LDA calculations in VASP supplied the work function, maximum atomic spin moment and surface energy of the 12 films that contain iron in the following table.

```
crystal           crystal structure    film  work function (eV)  max. spin moment of an atom (μB)  surface energy (J/m²)
LiFeS2(10-10)                 P-3m1   5.8 Å                 5.1                              0.00                   0.53
RbFeMo2O8(10-10)              P-3m1  14.6 Å                 5.2                              1.21                   1.82
Fe3Ge(0001)                P6_3/mmc   4.0 Å                 5.1                              1.78                   2.00
FeNi3(111)               Cu3Au type   8.0 Å                 5.5                              2.76                   2.54
FeCo2Pt(010)                   C2/m   6.4 Å                 4.9                              2.82                   2.78
MnFe2Si(110)                Heusler   7.7 Å                 5.1                              2.23                   2.85
Fe2Co(010)                     Cmmm  17.6 Å                 5.2                              2.62                   2.86
Fe2Ni3(100)                    C2/m   7.1 Å                 4.7                              2.73                   3.02
Fe3NiB2(110)                   Fmm2   3.5 Å                 4.8                              2.25                   3.09
TiFe2(10-10)               P6_3/mmc   4.0 Å                 4.3                              1.71                   3.28
FeNiB2(010)                    Amm2   5.6 Å                 5.1                              1.39                   3.53
Cr3Fe2(100)                    C2/m   5.7 Å                 4.7                              1.12                   3.69
```

Of the crystals in the table, FeCo2Pt(010) has the largest maximum atomic spin moment, at 2.82 μB, and LiFeS2(10-10) the smallest, at 0.00 μB. Between work function and maximum atomic spin moment the table reveals no consistent trend.